Calculations with r2SCAN in the unnamed code were carried out for 16 crystals that contain strontium. The table gives the resulting minimum direct gaps. Prior to these calculations, all structures had been relaxed using PBEsol. The mean atomic mass listed in the table is not a calculated result. It follows directly from the chemical formula.

```
crystal     structure  minimum direct gap (eV)  mean atomic mass (u)
Sr4TaRhO8        C2/m                    1.355                  54.5
Sr2ZnH6        I4/mmm                    3.052                  27.4
BaSrZrSnO6     P4_2/m                    4.793                  53.1
SrSc2HfO6      Pmc2_1                    4.604                  45.2
SrNiO2           Cmcm                    0.782                  44.6
SrZr2PbO6       I-42m                    3.934                  57.3
Sr2ZrTiO6      P4/mcc                    3.117                  41.0
SrSc2TiO6      Pmc2_1                    2.737                  32.1
SrSc2SnO6         R32                    1.959                  39.2
Sr2HfSnO6        I4/m                    5.036                  56.8
Sr2TiO4        I4/mmm                    2.584                  41.0
SrSc2TiO6         R32                    2.708                  32.1
Ba2SrF6         P-3m1                    7.502                  52.9
Sr2ClF3           R3m                    6.642                  44.6
SrCaCd4Sb4       C2/m                    0.552                 106.4
Sr2CaF6          Immm                    7.825                  36.6
```

The minimum direct gap ranges from 0.552 eV for SrCaCd4Sb4 to 7.825 eV for Sr2CaF6. The minimum direct gap and the mean atomic mass do not appear to be related in any clear way here. Of the crystals in the table, 3 contain fluorine. Their mean minimum direct gap is 7.323 eV, while that of the other crystals is 2.863 eV.